The following table gives calculated values of shear modulus, elastic constant C13 and elastic constant C33 for 15 crystals of four elements. The calculations were carried out in VASP at the LDA level.

| crystal | shear modulus (GPa) | C13 (GPa) | C33 (GPa) |
|---|---|---|---|
| Li2NbBiO6 (R3) | 33 | 26.14 | 118 |
| ZnCdSeS (R3m) | 23 | 47.71 | 119 |
| Al2GaSbAs2 (P3m1) | 36 | 34.83 | 134 |
| ZnCdSn2O6 (R3) | 50 | 105.84 | 194 |
| BaGaO2F (P4/mmm) | 89 | 87.25 | 228 |
| Na2TaNbO6 (R3) | 75 | 95.15 | 237 |
| GaB2SbAs2 (P3m1) | 74 | 42.36 | 241 |
| CaNbSO2 (P4/mmm) | 58 | 40.71 | 241 |
| BaNbSO2 (P4/mmm) | 73 | 47.92 | 254 |
| TiSnPb2O6 (P4/mmm) | 96 | 120.77 | 321 |
| AlBAsN (R3m) | 106 | 54.22 | 365 |
| GaB2PN2 (I-4m2) | 172 | 143.92 | 435 |
| Sc2Al3GaN6 (P3m1) | 168 | 99.70 | 558 |
| TaNbB2O8 (I-4m2) | 168 | 196.63 | 659 |
| NbW2CN2 (P-6m2) | 259 | 216.23 | 890 |

On the whole, the elastic constant C33 is higher where the shear modulus is higher, even if not every pair of crystals follows this pattern. One pair that departs from this trend is BaGaO2F and BaNbSO2. Although the shear modulus of BaGaO2F is higher (89 GPa compared with 73 GPa), its elastic constant C33 of 228 GPa is lower than the 254 GPa found for BaNbSO2. The 4 crystals that contain nitrogen have a mean shear modulus of 176 GPa, while the remaining crystals average 70 GPa. Of all the crystals listed, NbW2CN2 shows the highest shear modulus (259 GPa) and ZnCdSeS the lowest (23 GPa).